This file holds minimum direct gaps for 15 crystals of three elements. The values come from HSE03 calculations run in VASP. Before these calculations, all structures had been relaxed with LDA. The column for mean atomic mass is taken from the formula. No calculation was needed for it.

| crystal | structure | mean atomic mass (u) | minimum direct gap (eV) |
|---|---|---|---|
| In2AsP | P3m1 | 84 | 0.833 |
| HfGeO4 | Pc | 53 | 5.539 |
| LuAlO3 | R-3 | 50 | 6.560 |
| KGe3P3 | Pmc2_1 | 50 | 1.805 |
| ScTaO4 | P2/c | 48 | 5.544 |
| ScInN2 | P3m1 | 47 | 2.412 |
| InAlN2 | P3m1 | 42 | 1.966 |
| YNbO4 | P-4m2 | 41 | 3.305 |
| Al2AsP | P3m1 | 40 | 2.416 |
| TiSnO4 | I-4m2 | 38 | 4.154 |
| Mg4HgO5 | Immm | 38 | 2.905 |
| LiBrF | I4/mmm | 35 | 1.641 |
| YAlO3 | R-3 | 33 | 6.306 |
| Mg4CdO5 | Immm | 29 | 4.450 |
| Li2MnO3 | C2/m | 19 | 3.984 |

Knowing the minimum direct gap of a crystal here does not help predict its mean atomic mass. LuAlO3 has the largest minimum direct gap in the table, 6.560 eV. In2AsP has the smallest minimum direct gap, 0.833 eV. For the 9 crystals that contain oxygen, the minimum direct gap averages 4.750 eV. For the remaining crystals it averages 1.845 eV.